### Calculated density and minimum optical phonon frequency of crystals of space group I4/mcm

We calculated the density and minimum optical phonon frequency of 13 crystals of space group I4/mcm with PBE, using VASP 6.6.1, and the results are given below.

```
crystal,density (g/cm³),min. optical phonon at Γ (cm⁻¹)
KHF2,2.278,102.21
Ta2Ir,17.413,87.26
KInTe2,4.686,47.41
ZnIn2,7.015,46.68
InSe,5.539,-35.62
Ta2Ag,14.226,-36.17
AgAs2,7.125,-73.00
SrSnO3,6.136,-90.43
MgHg2N2,8.583,-159.61
LaScO3,5.728,-164.60
GaBiO3,9.063,-190.55
MgTiO3,3.753,-254.53
MgHfO3,6.719,-275.66
```

For density, the extremes were Ta2Ir at 17.413 g/cm³ and KHF2 at 2.278 g/cm³. In this set, the minimum optical phonon frequency did not follow the density in any recognisable pattern.

The phonon frequencies were tabulated with imaginary values given as negative numbers, so a negative entry marked the structure as not stable in this form.